The maximum shift of a host atom and defect formation energy given here for 10 point defects in crystals that contain molybdenum were calculated, with PET-OMAD-S as the method and UPET 0.3.1 as the code.

\begin{tabular}{lrrrr}
\hline
crystal & crystal structure & defect & max. shift of a host atom (Å) & defect formation energy (eV) \\
\hline
TiNb2MoSi8 & C222 & Nb vacancy, cell of 23 atoms & 0.18 & 3.434 \\
W2MoC3 & P-6m2 & W-on-Mo antisite, cell of 24 atoms & 0.01 & -0.042 \\
MoO3 & P2\_1/c & O interstitial, cell of 33 atoms & 0.80 & 4.197 \\
Ti5Ir6Mo & Pm & H interstitial, cell of 25 atoms & 0.07 & -0.302 \\
TiMo8 & I4/mmm & H interstitial, cell of 28 atoms & 0.08 & -0.077 \\
WMo3N4 & P-3m1 & Mo vacancy (site 1 of 2), cell of 31 atoms & 0.18 & 0.333 \\
Al12Mo & Im-3 & H interstitial, cell of 27 atoms & 0.02 & 0.148 \\
Be2Mo & P6\_3/mmc & Mo vacancy, cell of 35 atoms & 0.10 & 2.842 \\
ZrMoSi & Fmmm & Mo vacancy, cell of 23 atoms & 0.10 & 3.237 \\
TaMoN2 & P-6m2 & Mo vacancy, cell of 35 atoms & 0.15 & -0.045 \\
\hline
\end{tabular}

The defect formation energy ranges from −0.302 eV for the H interstitial in Ti5Ir6Mo to 4.197 eV for the O interstitial in MoO3. In most cases, the crystal with the larger maximum shift of a host atom also has the higher defect formation energy. Compare the H interstitial in Ti5Ir6Mo and the W-on-Mo antisite in W2MoC3: the H interstitial in Ti5Ir6Mo has a larger maximum shift of a host atom, 0.07 Å against 0.01 Å, and still its defect formation energy of −0.302 eV is lower than the −0.042 eV of the W-on-Mo antisite in W2MoC3.

The defect energies are given for neutral defects, with atoms exchanged with the pure elements.